The table lists the mean nearest-neighbour distances of 12 crystals of space group P4/mmm, which we calculate with r2SCAN in the unnamed plane-wave code. The column of mean atomic masses needs no calculation, since the formula fixes it.

\begin{tabular}{lrr}
\hline
crystal & mean nearest-neighbour distance (Å) & mean atomic mass (u) \\
\hline
CoIrSi4 & 2.3296 & 60.6 \\
LuYTi2O6 & 2.0787 & 45.6 \\
Al3AuRu2 & 2.5745 & 80.0 \\
Cs2YAgBr6 & 3.0119 & 94.2 \\
Yb2SeS & 2.8483 & 114.3 \\
Ta2Al5Cu & 2.6899 & 70.0 \\
SrHfTi2O6 & 2.0614 & 45.8 \\
ZrSiN2 & 2.2433 & 36.8 \\
RbFeF4 & 2.0975 & 36.2 \\
Ta2Al8NiCu & 2.6297 & 58.3 \\
Cs2ICl & 3.7355 & 107.0 \\
Cu5Ag & 2.5261 & 70.9 \\
\hline
\end{tabular}

Of all entries, Cs2ICl shows the largest mean nearest-neighbour distance (3.7355 Å) and SrHfTi2O6 the smallest mean nearest-neighbour distance (2.0614 Å). Crystals with a higher mean atomic mass mostly have a larger mean nearest-neighbour distance as well. Al3AuRu2 and Ta2Al5Cu go against this tendency. The mean atomic mass of Al3AuRu2 is higher (80.0 u against 70.0 u), yet its mean nearest-neighbour distance is smaller (2.5745 Å against 2.6899 Å).